For this exercise we calculated the outward shift of the neighbours, maximum gap near the Fermi level and defect formation energy of 8 barium vacancies with PBE, using the unnamed code, and collected the results in the table.

```
crystal     crystal structure                                       defect  mean outward shift of neighbours (Å)  max. gap near the Fermi level (eV)  defect formation energy (eV)
K2BaSi4                  Ima2  Ba vacancy (16-fold site), cell of 27 atoms                                  0.01                                0.80                         2.630
BaS2                     C2/c                 Ba vacancy, cell of 23 atoms                                  0.06                                1.40                         1.911
Ba2CaMoO6                I4/m                 Ba vacancy, cell of 39 atoms                                  0.13                                2.20                         8.040
BaLiF3       cubic perovskite                 Ba vacancy, cell of 39 atoms                                  0.14                                7.16                        12.406
Ba2LaTaO6                 R-3                 Ba vacancy, cell of 29 atoms                                  0.21                                3.80                         8.035
Ba2MnO3                  C2/c   Ba vacancy (site 1 of 2), cell of 23 atoms                                  0.24                                0.35                         2.390
Ba2TaBiO6                Pmm2                 Ba vacancy, cell of 29 atoms                                  0.25                                2.50                         5.036
Ba3CaCl4F4               I4mm   Ba vacancy (site 1 of 2), cell of 23 atoms                                  0.39                                2.79                         8.833
```

In most cases, the crystal with the larger maximum gap near the Fermi level also has the higher defect formation energy. The Ba vacancy in BaS2 and the Ba vacancy in K2BaSi4 go against this. The maximum gap near the Fermi level is larger for the Ba vacancy in BaS2 (1.40 eV) than for the Ba vacancy in K2BaSi4 (0.80 eV), whereas the defect formation energy of the Ba vacancy in BaS2, 1.911 eV, is lower than that of the Ba vacancy in K2BaSi4, 2.630 eV. The maximum gap near the Fermi level ranges from 0.35 eV for the Ba vacancy in Ba2MnO3 to 7.16 eV for the Ba vacancy in BaLiF3.

The defects are neutral, and their energies are for atoms exchanged with the pure elements.